### A table of gap between filled and empty levels and maximum atomic spin moment for point defects in crystals that contain oxygen

The table lists the gap between filled and empty levels and maximum atomic spin moment of 18 point defects in crystals that contain oxygen, which I calculated with HISS in the unnamed code.

\begin{tabular}{lrrrr}
\hline
crystal & crystal structure & defect & gap between filled and empty levels (eV) & max. spin moment of an atom (μB) \\
\hline
La2MgGeO6 & R-3 & Sb-doped, cell of 70 atoms & 1.8 & 0.25 \\
YAlO3 & Pnma & Sn-doped, cell of 40 atoms & 1.6 & 0.26 \\
YVO4 & I4\_1/a & Hf-doped, cell of 24 atoms & 0.3 & 0.39 \\
SrWO4 & I4\_1/a & K-doped, cell of 24 atoms & 0.6 & 0.40 \\
CdSiSnO5 & C2/c & Al-doped, cell of 32 atoms & 2.1 & 0.43 \\
Li2O & Pnma & 12.5\% P & 1.3 & 0.47 \\
LiNbO3 & R3c & 12.5\% Si & 2.0 & 0.49 \\
SrZrO3 & Pnma & 4.17\% P & 2.2 & 0.51 \\
GeO2 & Pbcn & Cu-doped, cell of 24 atoms & 1.4 & 0.56 \\
In2O3 & R-3c & 3.57\% Li & 1.1 & 0.62 \\
InGaZnO4 & R3m & Li-doped, cell of 28 atoms & 2.3 & 0.63 \\
MgWO4 & P2/c & 12.5\% Cu & 4.6 & 0.84 \\
Ta2O5 & C2/c & 12.5\% Ir & 2.4 & 1.04 \\
ZrO2 & P2\_1/c & 25\% Ru & 2.9 & 1.35 \\
CaVO2 & C2/m & Ti-doped, cell of 32 atoms & 2.8 & 2.43 \\
HfO2 & P4\_2/nmc & 25\% Co & 3.0 & 3.34 \\
BiFeO3 & R3c & Li-doped, cell of 40 atoms & 2.3 & 4.14 \\
GdTaO4 & C2/c & Cl-doped, cell of 24 atoms & 2.4 & 6.93 \\
\hline
\end{tabular}

In general, where the gap between filled and empty levels is larger, the maximum atomic spin moment tends to be larger too. Compared with In2O3 with 3.57% Li, Al-doped CdSiSnO5 has a larger gap between filled and empty levels (2.1 eV against 1.1 eV) and still a maximum atomic spin moment that is smaller (0.43 μB against 0.62 μB). MgWO4 with 12.5% Cu has the largest gap between filled and empty levels in the table (4.6 eV), and Hf-doped YVO4 has the smallest gap between filled and empty levels (0.3 eV).